**Crystals of space group P-3m1 that contain nitrogen: Fermi velocity and density**

This table gives Fermi velocity and density for 15 crystals of space group P-3m1 that contain nitrogen. None of these values are measured. They come from PBE calculations carried out in VASP.

| crystal | mean Fermi velocity (×10⁵ m/s) | density (g/cm³) |
|---|---|---|
| ZrAlN2 | 6.91 | 5.714 |
| AlMoN2 | 6.34 | 6.715 |
| Zr2CN | 4.87 | 6.857 |
| Cd2NF | 2.03 | 6.966 |
| Nb2CN | 4.31 | 8.028 |
| NbMoN2 | 5.92 | 8.597 |
| RuMoN2 | 3.67 | 9.350 |
| HfTiN2 | 4.08 | 9.519 |
| AlWN2 | 7.20 | 10.591 |
| TaCrN2 | 2.81 | 11.087 |
| VWN2 | 4.81 | 11.478 |
| HfRuN2 | 2.06 | 11.566 |
| TaNbN2 | 4.44 | 11.669 |
| CrWN2 | 4.35 | 11.817 |
| WMoN2 | 7.20 | 12.568 |

For this set of crystals, the Fermi velocity does not follow the density in any obvious way. The density is highest for WMoN2 (12.568 g/cm³) and lowest for ZrAlN2 (5.714 g/cm³). HfRuN2 and TaNbN2 have nearly the same density (11.566 g/cm³ and 11.669 g/cm³) but clearly different Fermi velocities: 2.06 ×10⁵ m/s and 4.44 ×10⁵ m/s.